Calculated change in volume per atom and distance to the site's neighbours of nickel-doped crystals

The table lists the change in volume per atom and distance to the site's neighbours of 13 nickel-doped crystals, calculated with PBEsol in the unnamed code.

```
crystal    crystal structure                                                                defect  change in volume (%)  mean distance to neighbours (Å)
Cu2ZnSnS4                I-4                                            Ni-doped, cell of 40 atoms                 −2.40                            2.197
GaSb             zinc blende                                            Ni-doped, cell of 32 atoms                 −1.54                            2.452
Pt2Si3              P6_3/mmc                                            Ni-doped, cell of 40 atoms                 −1.19                            2.407
VPt3                  I4/mmm                                            Ni-doped, cell of 32 atoms                 −0.96                            2.678
MnPt3             Cu3Au type                                            Ni-doped, cell of 32 atoms                 −0.92                            2.694
Ir3W                P6_3/mmc                                            Ni-doped, cell of 24 atoms                 −0.84                            2.701
W                        bcc                                            Ni-doped, cell of 32 atoms                 −0.77                            2.718
AuPt7                  Fm-3m                                            Ni-doped, cell of 32 atoms                 −0.74                            2.738
Al5Mo                   R-3c                                            Ni-doped, cell of 48 atoms                 −0.67                            2.719
LaRu4P12                Im-3                                            Ni-doped, cell of 34 atoms                 −0.66                            2.307
Cu3Sn               P6_3/mmc                                            Ni-doped, cell of 24 atoms                 −0.63                            2.667
Co                       fcc                                            Ni-doped, cell of 27 atoms                 −0.05                            2.458
MnAlFe2                 Immm  Ni-doped, +0.75% biaxial strain in the (100) plane, cell of 32 atoms                  0.15                            2.444
```

The change in volume per atom varies without clear dependence on the distance to the site's neighbours in this table. Of the crystals listed, Ni-doped MnAlFe2 has the largest change in volume per atom (0.15 %) and Ni-doped Cu2ZnSnS4 the smallest change in volume per atom (−2.40 %).